# Crystals of space group P2/m that contain nitrogen: effective electron mass and lattice parameter b

r2SCAN calculations in VASP gave the effective electron mass and lattice parameter b listed here for 14 crystals of space group P2/m that contain nitrogen.

| crystal | electron mass (mₑ) | b (Å) |
|---|---|---|
| Y5InN6 | 0.29 | 3.4430 |
| Y6ScInN8 | 0.28 | 3.4156 |
| YScIn2N4 | 0.28 | 3.3464 |
| ZrHfRu2N4 | 0.21 | 3.2925 |
| Y3Sc2AlN6 | 0.28 | 3.2825 |
| ScInN2 | 0.48 | 3.2566 |
| Sc2AlIn3N6 | 0.17 | 3.2069 |
| Y3Sc2BN6 | 0.30 | 3.1777 |
| ScAl2In3N6 | 0.20 | 3.1557 |
| ScGa2InN4 | 0.26 | 3.1366 |
| YSc2Al3N6 | 0.34 | 3.0928 |
| Sc2AlGa3N6 | 0.26 | 3.0562 |
| ScAl2GaN4 | 0.31 | 2.9884 |
| YAl5N6 | 0.45 | 2.9749 |

No clear trend connects lattice parameter b with effective electron mass in this table. Crystals that contain aluminium (7 in the table) average 3.1082 Å in lattice parameter b, the rest 3.2955 Å. With 2.9884 Å and 2.9749 Å, ScAl2GaN4 and YAl5N6 are close in lattice parameter b, while their effective electron mass is clearly apart (0.31 mₑ and 0.45 mₑ). Y5InN6 has the largest lattice parameter b in the table, 3.4430 Å, and YAl5N6 the smallest lattice parameter b, 2.9749 Å.